This table lists the Poisson's ratio and lattice parameter a of 6 crystals of the Cu3Au type that contain gold. All values were calculated with PBE in SIESTA.

| crystal | Poisson's ratio | a (Å) |
|---|---|---|
| Au3Pd | 0.427 | 4.103 |
| CuAu3 | 0.405 | 4.056 |
| ZnAu3 | 0.422 | 4.104 |
| AlAu3 | 0.419 | 4.105 |
| NiAu3 | 0.435 | 4.032 |
| MgAu3 | 0.390 | 4.157 |

For NiAu3 the Poisson's ratio is 0.435. No crystal in the table goes above that. For MgAu3 it is 0.390, and none goes below. Now compare lattice parameter a and Poisson's ratio. Crystals with a larger lattice parameter a mostly have a lower Poisson's ratio. This is a tendency, not a strict rule. Here is a case that breaks the rule. ZnAu3 has a lattice parameter a of 4.104 Å, CuAu3 one of 4.056 Å. So the lattice parameter a is larger for ZnAu3. Its Poisson's ratio is 0.422, though, and that is higher than 0.405 for CuAu3.